**Computed density and mean nearest-neighbour distance of crystals of space group R3m**

This table gives the density and mean nearest-neighbour distance of 10 crystals of space group R3m. The values are results of calculations with PBE in VASP.

\begin{tabular}{lrr}
\hline
crystal & density (g/cm³) & mean nearest-neighbour distance (Å) \\
\hline
Ta4Si3 & 11.0 & 2.55 \\
AlIn4As2P3 & 4.6 & 2.54 \\
MgCd7O8 & 5.9 & 2.18 \\
Al6GaP7 & 2.5 & 2.38 \\
Li2Zn & 2.7 & 2.81 \\
InB6Sb7 & 5.8 & 2.33 \\
Zn2CuGeO4 & 5.4 & 1.98 \\
AlGa3InAs5 & 4.8 & 2.50 \\
CdRuAsP & 6.0 & 2.36 \\
GaCu3Ag3Sb & 8.7 & 2.64 \\
\hline
\end{tabular}

Among these crystals, the density of Ta4Si3 is highest, namely 11.0 g/cm³. That of Al6GaP7 is lowest, namely 2.5 g/cm³. The table gives no sign of a clear link between the density and the mean nearest-neighbour distance. On average, the density is 4.0 g/cm³ for the 3 crystals that contain aluminium, and 6.5 g/cm³ for the rest. Volumes from PBE tend to be slightly too large compared with measurement. As a consequence, densities come out slightly too low.